The table lists the change in volume per atom and distance to the site's neighbours of 15 point defects in crystals that contain selenium, as calculated with PBE+D3(BJ) in GPAW 26.7.0.

```
crystal     crystal structure                                                              defect  change in volume (%)  mean distance to neighbours (Å)
W2TeSe3                Pmn2_1                                                             16.7% I                  3.34                             2.82
WSeS                    P-6m2                                          Te-doped, cell of 24 atoms                  2.87                             2.71
TaMoSe2S2               P-6m2                                          Bi-doped, cell of 24 atoms                  2.69                             3.02
WMo3Se2S6                Pmm2                                          Bi-doped, cell of 24 atoms                  2.56                             2.86
TiMoSeS3                 P3m1                                          In-doped, cell of 24 atoms                  2.40                             2.57
Sn2TeSeS2                P3m1                    12.5% Ga, +1% biaxial strain in the (0001) plane                  2.36                             2.83
V2SeS3                   P3m1                                          Br-doped, cell of 24 atoms                  1.91                             2.55
Ga4TeSe2S                P3m1                                                            6.25% Sn                  0.97                             2.66
WMoSe3S                  P3m1                                                              25% Nb                  0.61                             2.56
W4Se3S5                  P3m1                                          Ta-doped, cell of 36 atoms                  0.38                             2.50
Ga2SeS                 P6_3mc                    25% Cl, −1.5% biaxial strain in the (0001) plane                  0.31                             2.65
TaWSe3S                  P3m1                                           P-doped, cell of 24 atoms                  0.00                             2.45
Al2Se2BrCl               Pmm2  S-doped, −1.2% biaxial strain in the (001) plane, cell of 24 atoms                 -0.10                             2.23
MoSe2                P6_3/mmc  Ta-doped, −2% biaxial strain in the (0001) plane, cell of 24 atoms                 -0.25                             2.54
TiPtSe4                 P-3m1                                                            6.25% As                 -0.91                             2.57
```

The distance to the site's neighbours ranges from 2.23 Å for S-doped Al2Se2BrCl to 3.02 Å for Bi-doped TaMoSe2S2. Crystals with a larger change in volume per atom tend to have a larger distance to the site's neighbours as well. One departure is seen for Ta-doped W4Se3S5, whose change in volume per atom of 0.38 % is larger than the -0.91 % of TiPtSe4 with 6.25% As, while its distance to the site's neighbours of 2.50 Å is smaller than the 2.57 Å of TiPtSe4 with 6.25% As. A similar exception is presented by Br-doped V2SeS3 in comparison with Ga2SeS with 25% Cl. Although a larger change in volume per atom is computed for Br-doped V2SeS3 (1.91 %, against 0.31 % for Ga2SeS with 25% Cl), a distance to the site's neighbours of 2.55 Å is obtained, which is smaller than the value of 2.65 Å for Ga2SeS with 25% Cl. Crystals that contain tellurium, 3 in number, average 2.77 Å in distance to the site's neighbours, while the remaining crystals average 2.60 Å.